Table of crystals of space group Imm2 with Poisson's ratio and bulk modulus

We calculate Poisson's ratio and bulk modulus for 8 crystals of space group Imm2 with PBE, running VASP, and list the results below.

| crystal | Poisson's ratio | bulk modulus (GPa) |
|---|---|---|
| TiMoN2 | 0.2018 | 313.87 |
| SiC | 0.2085 | 182.93 |
| AlGa4P5 | 0.2344 | 77.89 |
| AlGaInP3 | 0.2576 | 72.24 |
| GaIn4As3P2 | 0.2699 | 54.46 |
| Zn2CdTeS2 | 0.3226 | 54.05 |
| SiSn | 0.2626 | 50.62 |
| Al2In3Sb3As2 | 0.2706 | 45.81 |

We see a general tendency for a higher Poisson's ratio to go with a lower bulk modulus. Compare GaIn4As3P2 with SiSn: the Poisson's ratio of GaIn4As3P2 is higher (0.2699 against 0.2626), and still its bulk modulus is higher, at 54.46 GPa against 50.62 GPa. The Poisson's ratio is highest for Zn2CdTeS2 (0.3226) and lowest for TiMoN2 (0.2018).

The calculations say nothing about whether all these crystals can be made. Some exist only on paper.